The following table holds 12 point defects in crystals that contain cobalt together with their distance to the site's neighbours and change in volume per atom, all calculated by me with PET-MAD-S 1.6 in UPET.

| crystal | crystal structure | defect | mean distance to neighbours (Å) | change in volume (%) |
|---|---|---|---|---|
| CoPtO2 | R-3m | Bi-doped, cell of 28 atoms | 2.21 | 7.342 |
| CoSi2 | fluorite | Ge-doped, cell of 24 atoms | 2.33 | 0.964 |
| CoNi3Si8 | Pm-3m | 12.5% Al | 2.37 | 1.804 |
| ThCoSi3 | I4mm | Al-doped, cell of 25 atoms | 2.37 | 0.872 |
| CoAuSi2 | Pmn2_1 | 25% Cu | 2.55 | -3.011 |
| CoNi4Si10 | I4/mmm | 5% As | 2.57 | 1.379 |
| AlCo2Si2 | P-3m1 | Ga-doped, cell of 45 atoms | 2.58 | 0.571 |
| TiCoNiSi6 | P3m1 | Ge-doped, cell of 36 atoms | 2.59 | 0.610 |
| Al6CoNiCu2 | P3m1 | Li-doped, cell of 30 atoms | 2.60 | 0.798 |
| Hf4Co7Ge6 | Im-3m | 12.5% Zr | 2.79 | 0.224 |
| CaAl9CoAu | P-6m2 | Ga-doped, cell of 24 atoms | 2.80 | -0.128 |
| ScCo3B2 | P6/mmm | Mg-doped, cell of 36 atoms | 2.85 | -0.280 |

In most cases, the crystal with the larger change in volume per atom has the smaller distance to the site's neighbours. One counterexample is Li-doped Al6CoNiCu2 compared with CoAuSi2 with 25% Cu. Its change in volume per atom is larger (0.798 % versus -3.011 %), while its distance to the site's neighbours is larger (2.60 Å versus 2.55 Å). In this table Bi-doped CoPtO2 has the largest change in volume per atom, 7.342 %, and CoAuSi2 with 25% Cu the smallest, -3.011 %.